# Calculated density of states near the Fermi level and outward shift of the neighbours of point defects in crystals that contain tungsten

The following table reports calculated density of states near the Fermi level and outward shift of the neighbours for 7 point defects in crystals that contain tungsten. The calculations were made with LDA, and the unnamed code was used throughout.

| crystal | crystal structure | defect | DOS within 0.4 eV of the Fermi level (states/eV per atom) | mean outward shift of neighbours (Å) |
|---|---|---|---|---|
| Ti2NbWO8 | Pm | O vacancy (site 3 of 8), cell of 23 atoms | 0.487 | 0.05 |
| W3Mo5N8 | Pm | W-on-Mo antisite (site 2 of 5), cell of 32 atoms | 0.386 | −0.01 |
| WSi2 | I4/mmm | W vacancy, cell of 26 atoms | 0.159 | −0.03 |
| WMoSi4 | Cmmm | W vacancy, cell of 47 atoms | 0.100 | −0.05 |
| WMoN2 | P3m1 | W vacancy (site 1 of 2), cell of 31 atoms | 0.350 | 0.03 |
| Ta2W2CN3 | Cmm2 | W-on-Ta antisite, cell of 32 atoms | 0.275 | −0.01 |
| WB | I4_1/amd | W vacancy, cell of 31 atoms | 0.315 | −0.06 |

The largest outward shift of the neighbours in the table belongs to the O vacancy in Ti2NbWO8 (0.05 Å). The smallest is that of the W vacancy in WB (−0.06 Å). Taken as a whole, the table shows a higher density of states near the Fermi level for crystals whose outward shift of the neighbours is larger. An exception is found in the W vacancy in WSi2 and the W vacancy in WB. The outward shift of the neighbours of the W vacancy in WSi2 is larger (−0.03 Å against −0.06 Å), but its density of states near the Fermi level, at 0.159 states/eV per atom, is lower than that of the W vacancy in WB, at 0.315 states/eV per atom.